## Calculated mean nearest-neighbour distance, minimum optical phonon frequency and maximum zone-centre phonon frequency without LO shift of crystals of space group P6/mmm

Calculations with PBEsol in GPAW 26.7.0 give the mean nearest-neighbour distance, minimum optical phonon frequency and maximum zone-centre phonon frequency without LO shift for the 12 crystals of space group P6/mmm in the table below.

| crystal | mean nearest-neighbour distance (Å) | min. optical phonon at Γ (cm⁻¹) | max. phonon at Γ, no LO shift (cm⁻¹) |
|---|---|---|---|
| Na2Tl | 3.163 | -43.27 | 162.52 |
| BaSn5 | 3.147 | 34.65 | 129.92 |
| RbIn3Se2 | 3.125 | -49.28 | 146.30 |
| SrGa2 | 2.807 | 70.78 | 226.09 |
| BaSi2 | 2.729 | -73.68 | 433.07 |
| Ta | 2.702 | -114.60 | 152.86 |
| In2Ni3Au | 2.579 | 27.01 | 250.14 |
| LiZn2 | 2.551 | -35.26 | 311.92 |
| ZnCo | 2.437 | 29.90 | 315.54 |
| LuB2 | 2.104 | 363.69 | 705.28 |
| NbB2 | 1.999 | 436.23 | 812.89 |
| AuC6 | 1.654 | -52.87 | 1594.64 |

As a rule of thumb, a higher maximum zone-centre phonon frequency without LO shift goes with a smaller mean nearest-neighbour distance in this table, with some exceptions. One exception: Na2Tl has a higher maximum zone-centre phonon frequency without LO shift than RbIn3Se2 (162.52 cm⁻¹ against 146.30 cm⁻¹), while its mean nearest-neighbour distance is larger (3.163 Å against 3.125 Å). The mean nearest-neighbour distance ranges from 1.654 Å for AuC6 up to 3.163 Å for Na2Tl. The table lists the phonon frequencies of the structure. Any frequency shown with a minus sign is in fact imaginary, and its presence means that this form of the structure is not stable.